Each row of the table is one of 8 crystals of space group I-4, and the columns give the maximum zone-centre phonon frequency without LO shift and minimum direct gap. All values come from calculations with r2SCAN, run in the unnamed plane-wave code.

| crystal | max. phonon at Γ, no LO shift (cm⁻¹) | minimum direct gap (eV) |
|---|---|---|
| Zn4SiGeO8 | 899.3 | 3.09 |
| YV2InO8 | 837.1 | 2.51 |
| Zn4SiSnO8 | 867.5 | 2.41 |
| GaAgSnS4 | 354.4 | 1.95 |
| TiSnS4 | 417.7 | 1.56 |
| MgAg2GeSe4 | 279.4 | 1.00 |
| In2CuAgS4 | 319.3 | 0.44 |
| ZnAg2GeTe4 | 213.8 | 0.41 |

Looking at the minimum direct gap and the maximum zone-centre phonon frequency without LO shift side by side, the two tend to rise together. Not every pair follows the trend. YV2InO8, whose minimum direct gap is larger than that of Zn4SiSnO8 (2.51 eV versus 2.41 eV), has a maximum zone-centre phonon frequency without LO shift of 837.1 cm⁻¹, which is lower than the 867.5 cm⁻¹ found for Zn4SiSnO8. The highest maximum zone-centre phonon frequency without LO shift in the table belongs to Zn4SiGeO8, at 899.3 cm⁻¹. The lowest belongs to ZnAg2GeTe4, at 213.8 cm⁻¹. For the 3 crystals in the table that contain oxygen, the maximum zone-centre phonon frequency without LO shift averages 868.0 cm⁻¹, while the remaining crystals average 316.9 cm⁻¹.